## Table of band gaps: crystals that contain lead

Below are band gaps for 9 crystals that contain lead. The values come from DD-r2SCANH calculations run in VASP. Before these calculations, all structures had been relaxed with HSE06. Unlike the other columns, the mean atomic mass needs no calculation. The formula fixes it.

```
crystal              structure  band gap (eV)  mean atomic mass (u)
CsRbPb2Br6              P4/mmm           3.08                111.22
RbPbBr3       cubic perovskite           3.17                106.48
ScTaPb2O6                Fm-3m           4.31                 73.63
Cs3RbPb4Br12             Im-3m           3.03                113.59
CsRb3Pb4Br12             Im-3m           3.03                108.85
CaSn2PbO6               P4/mmm           4.24                 58.07
CsPbBr3       cubic perovskite           3.17                115.96
SiPb6O8                  F-43m           3.79                 93.29
PbTe                 rock salt           1.22                167.40
```

The table shows a tendency: a larger band gap goes mostly with a lower mean atomic mass. CsPbBr3 and CsRb3Pb4Br12 go against this. CsPbBr3 has the larger band gap (3.17 eV against 3.03 eV), yet its mean atomic mass is higher: 115.96 u against 108.85 u. Of all entries, ScTaPb2O6 shows the largest band gap (4.31 eV) and PbTe the smallest (1.22 eV).